## Crystals that contain germanium and their shear modulus, Poisson's ratio, bulk modulus and longitudinal speed of sound

This table collects shear modulus, Poisson's ratio, bulk modulus and longitudinal speed of sound for 17 crystals that contain germanium, each calculated with SevenNet-0 in SevenNet.

```
crystal              shear modulus (GPa)  Poisson's ratio  bulk modulus (GPa)  longitudinal speed of sound (km/s)
Si2GeSnO8 (Pm)                     131.8           0.2722              245.30                               8.790
TiRu2GeO8 (Immm)                    68.4           0.3583              218.56                               7.267
W2Si3Ge (Amm2)                      57.3           0.3642              191.91                               5.110
Hf2GeSnO8 (Pmmn)                    89.6           0.2920              185.48                               6.247
Ge3Sn3N8 (R-3m)                     81.8           0.2949              172.02                               6.429
WGe2 (I4/mmm)                       45.2           0.3750              165.68                               4.386
VNiSiGe (Pm)                        46.8           0.3669              160.21                               5.954
Mg2SiGeN4 (Pc)                      83.1           0.2764              158.01                               8.491
NiGe (CsCl type)                     4.0           0.4858              139.72                               4.133
Ti2NiPtGe2 (P-4m2)                  24.8           0.4104              130.37                               4.453
Hf2GeN4 (Pm)                        43.1           0.3462              125.77                               4.872
HfCo2Si4Ge (Pm)                     35.4           0.3682              122.65                               5.040
Li2Al2SiGe3O12 (P1)                 54.8           0.2934              114.26                               6.930
SiGeSnO6 (Cc)                       47.4           0.2555               81.17                               5.710
Si3Ge3SnC (Cm)                      25.5           0.3370               69.79                               4.837
Si2Ge2Sn (Cm)                       20.3           0.3399               56.63                               4.378
TiCu4GeSe6 (Cm)                     12.7           0.3942               55.78                               3.713
```

Crystals with a higher bulk modulus mostly have a higher shear modulus as well. The trend does not hold for NiGe and SiGeSnO6. Although the bulk modulus of NiGe is higher (139.72 GPa versus 81.17 GPa), its shear modulus is lower (4.0 GPa versus 47.4 GPa). The highest bulk modulus in the table belongs to Si2GeSnO8, at 245.30 GPa, and the lowest to TiCu4GeSe6, at 55.78 GPa.